Band gap and volume per atom across crystals of space group Amm2 that contain oxygen

The table lists the band gap and volume per atom of 18 crystals of space group Amm2 that contain oxygen, all calculated with PBE in VASP 6.6.1.

| crystal | band gap (eV) | volume per atom (Å³) |
|---|---|---|
| LiCu3O8 | 0.0 | 11.55 |
| Zr3SiO8 | 3.5 | 11.24 |
| Ba2TiRuO6 | 0.0 | 13.03 |
| CaTi2PbSO5 | 1.8 | 15.15 |
| NaLaSn2O6 | 1.3 | 13.64 |
| Li2NbVO6 | 2.2 | 13.44 |
| Sc2TiFeO6 | 0.6 | 16.77 |
| Ba2CaZr2HfO9 | 3.4 | 14.80 |
| MgGeO2 | 0.0 | 13.00 |
| NaNbO3 | 2.2 | 12.75 |
| KLiTa2O6 | 2.5 | 12.87 |
| La2TiFeO6 | 0.7 | 20.35 |
| TiZnBi2O6 | 2.9 | 15.66 |
| MgZnO2 | 1.7 | 9.91 |
| BaHf2PbO6 | 3.6 | 14.67 |
| Cu3AgO8 | 0.0 | 11.85 |
| KHf2FeO6 | 0.5 | 14.03 |
| SrSn2PbO6 | 1.4 | 14.00 |

- MgGeO2 and NaNbO3 nearly match in volume per atom (13.00 Å³ and 12.75 Å³). In band gap they are clearly apart, with 0.0 eV for MgGeO2 and 2.2 eV for NaNbO3.
- In these data, the band gap does not follow the volume per atom in any clear way.
- The 3 crystals that contain iron have a mean band gap of 0.6 eV, the others one of 1.8 eV.

As usual for PBE, the calculated band gaps are likely smaller than measured ones. Volumes from PBE are usually slightly larger than measured ones, which makes the densities slightly too low.